Crystals with the rock-salt structure that contain phosphorus compared by bulk modulus and lattice parameter a

The table lists 8 crystals with the rock-salt structure that contain phosphorus with their bulk modulus and lattice parameter a. We calculate all values with r2SCAN in the unnamed plane-wave code.

```
crystal  bulk modulus (GPa)  a (Å)
TiP                   142.7  4.983
AlP                   110.4  5.047
NbP                   177.2  5.066
GaP                    98.8  5.119
InP                    85.5  5.493
SnP                    81.5  5.553
YP                     90.0  5.683
LaP                    76.2  6.071
```

As a rule, a higher bulk modulus comes with a smaller lattice parameter a. The rule is a tendency, not a law. An exception is NbP against TiP. Its bulk modulus is higher (177.2 GPa against 142.7 GPa), yet its lattice parameter a is larger (5.066 Å against 4.983 Å). Follow one element down its group: AlP 110.4 GPa, GaP 98.8 GPa, InP 85.5 GPa. The bulk modulus falls at each step. LaP shows the lowest bulk modulus, 76.2 GPa. NbP shows the highest, 177.2 GPa.